Crystals that contain magnesium: phonon-limited hole mobility at 300 K, minimum optical phonon frequency and c-axis phonon-limited electron mobility at 300 K

Listed here are 6 crystals that contain magnesium together with their phonon-limited hole mobility at 300 K, minimum optical phonon frequency and c-axis phonon-limited electron mobility at 300 K. The calculations used PBEsol as implemented in Quantum ESPRESSO. Mobilities combine HSE06 bands (VASP) with GGA electron–phonon couplings (Quantum ESPRESSO).

| crystal | structure | hole mobility at 300 K (cm²/(V s)) | min. optical phonon at Γ (cm⁻¹) | c-axis phonon-limited electron mobility at 300 K (cm²/(V s)) |
|---|---|---|---|---|
| MgCdSe2 | P3m1 | 32.7 | 42 | 363 |
| MgCdSeS | P3m1 | 16.9 | 47 | 254 |
| MgCdS2 | P3m1 | 17.3 | 61 | 224 |
| Mg3Sb2 | P-3m1 | 243.6 | 74 | 385 |
| MgS | wurtzite | 16.2 | 85 | 158 |
| MgSe | NiAs type | 21.3 | 125 | 143 |

On the whole, minimum optical phonon frequency runs against c-axis phonon-limited electron mobility at 300 K: where the c-axis phonon-limited electron mobility at 300 K is higher, the minimum optical phonon frequency tends to be lower. The trend does not hold for Mg3Sb2 and MgCdSeS. Although the c-axis phonon-limited electron mobility at 300 K of Mg3Sb2 is higher (385 cm²/(V s) versus 254 cm²/(V s)), its minimum optical phonon frequency is higher (74 cm⁻¹ versus 47 cm⁻¹). The 3 crystals that contain cadmium have a mean minimum optical phonon frequency of 50 cm⁻¹, the others one of 95 cm⁻¹. Minimum optical phonon frequency ranges from 42 cm⁻¹ for MgCdSe2 up to 125 cm⁻¹ for MgSe.